# Crystals with the Heusler structure: density of states near the Fermi level, Fermi velocity, density and lattice parameter a

For 12 crystals with the Heusler structure, the density of states near the Fermi level, Fermi velocity, density and lattice parameter a were calculated at the r2SCAN level in VASP. The results are tabulated below.

| crystal | DOS within 0.2 eV of the Fermi level (states/eV per atom) | mean Fermi velocity (×10⁵ m/s) | density (g/cm³) | a (Å) |
|---|---|---|---|---|
| NbCo2Pt | 0.9 | 3.62 | 12.1 | 6.0599 |
| NiAg2Sn | 0.5 | 6.85 | 9.7 | 6.4490 |
| LiPd2Ge | 0.4 | 7.66 | 8.9 | 6.0277 |
| LiPt2Sn | 0.4 | 8.49 | 13.7 | 6.3008 |
| TiAlCu2 | 0.4 | 5.16 | 6.3 | 5.9830 |
| AgPd2Sn | 0.4 | 9.89 | 10.9 | 6.4495 |
| Li2TlAg | 0.3 | 11.31 | 7.7 | 6.5436 |
| ZrAlCu2 | 0.3 | 7.71 | 6.8 | 6.2036 |
| HfAlCu2 | 0.3 | 8.28 | 9.5 | 6.1534 |
| CuAu2Sn | 0.3 | 9.74 | 13.5 | 6.5752 |
| LiMg2Hg | 0.2 | 11.65 | 5.6 | 6.7142 |
| LiAlAu2 | 0.2 | 13.58 | 11.7 | 6.2361 |

LiMg2Hg came out with the largest lattice parameter a, 6.7142 Å. At the other end, TiAlCu2 gave 5.9830 Å. Crystals with a larger lattice parameter a generally had a higher Fermi velocity as well. CuAu2Sn and LiAlAu2 went against this trend. CuAu2Sn had the larger lattice parameter a of the two (6.5752 Å against 6.2361 Å), yet its Fermi velocity was lower: 9.74 ×10⁵ m/s against 13.58 ×10⁵ m/s. Another departure from the tendency was recorded for NiAg2Sn against HfAlCu2. Although NiAg2Sn had the larger lattice parameter a of the two (6.4490 Å versus 6.1534 Å), its Fermi velocity was lower than that of HfAlCu2 (6.85 ×10⁵ m/s versus 8.28 ×10⁵ m/s). A mean lattice parameter a of 6.1440 Å was found for the 4 crystals that contain aluminium, compared with 6.3900 Å for the remainder.